Calculations with SevenNet-0+D3(BJ) in SevenNet yield the bulk modulus and lattice parameter b of the 9 crystals of space group P1 in the table.

```
crystal,bulk modulus (GPa),b (Å)
Zn4Si3GeN8,197,5.2971
Cd4Si3GeN8,176,5.4510
ScInSiGeO7,138,5.4801
YScSiGeO7,127,5.5114
ZnBe2Cd3O6,122,5.6488
Li4Si3GeO10,74,5.8471
ZnBe2Cd3S6,70,6.6601
Hf3TiSe8,61,6.3434
ZnBe2Cd3Se6,59,7.0076
```

At the extremes of bulk modulus stand Zn4Si3GeN8 with 197 GPa and ZnBe2Cd3Se6 with 59 GPa. The bulk modulus and the lattice parameter b tend to move in opposite directions across the table. An exception is ZnBe2Cd3S6: its bulk modulus is higher than that of Hf3TiSe8 (70 GPa against 61 GPa), yet its lattice parameter b is larger (6.6601 Å against 6.3434 Å). Averaged over the 5 crystals that contain germanium, the bulk modulus is 142 GPa, against 78 GPa for the rest. The series ZnBe2Cd3O6 122 GPa, ZnBe2Cd3S6 70 GPa, ZnBe2Cd3Se6 59 GPa changes one element down a group, and the bulk modulus decreases at each step.